Below are 11 aluminium-doped crystals that contain nitrogen. For each one, the table shows the gap between filled and empty levels and substitution energy that come out of our PBEsol calculations in Quantum ESPRESSO.

| crystal | crystal structure | defect | gap between filled and empty levels (eV) | substitution energy (eV) |
|---|---|---|---|---|
| Si3Ge3N8 | C2 | Al-doped, cell of 28 atoms | 0.000 | -1.19 |
| Ge2SiN4 | I-42d | Al-doped, cell of 28 atoms | 0.000 | -1.23 |
| Hf3N4 | Fd-3m | Al-doped, cell of 28 atoms | 0.000 | 3.20 |
| SiGe5N8 | I-4 | Al-doped, cell of 28 atoms | 0.000 | -1.25 |
| Ga5In3N8 | P3m1 | Al-doped, cell of 48 atoms | 0.221 | -1.66 |
| Sc4GaN5 | R-3m | Al-doped, cell of 40 atoms | 0.232 | -2.09 |
| Ga2In3N5 | Cm | Al-doped, cell of 30 atoms | 0.384 | -2.82 |
| Sc2GaN3 | P-3m1 | Al-doped, cell of 24 atoms | 0.621 | -2.12 |
| Ga2InN3 | P6_3mc | Al-doped, cell of 36 atoms | 0.648 | -1.65 |
| Sc5InN6 | P2/m | Al-doped, cell of 24 atoms | 0.687 | 2.19 |
| Y2ScGaN4 | R-3m | Al-doped, cell of 32 atoms | 0.707 | 1.61 |

For Al-doped Sc4GaN5 we find a substitution energy of -2.09 eV and a gap between filled and empty levels of 0.232 eV. For Al-doped Sc2GaN3 the substitution energy is about the same, -2.12 eV, but the gap between filled and empty levels is clearly different, 0.621 eV. In this table, substitution energy and gap between filled and empty levels don't track each other in any clear way. We get a mean gap between filled and empty levels of 0.000 eV for the 3 crystals that contain germanium and 0.438 eV for all the others.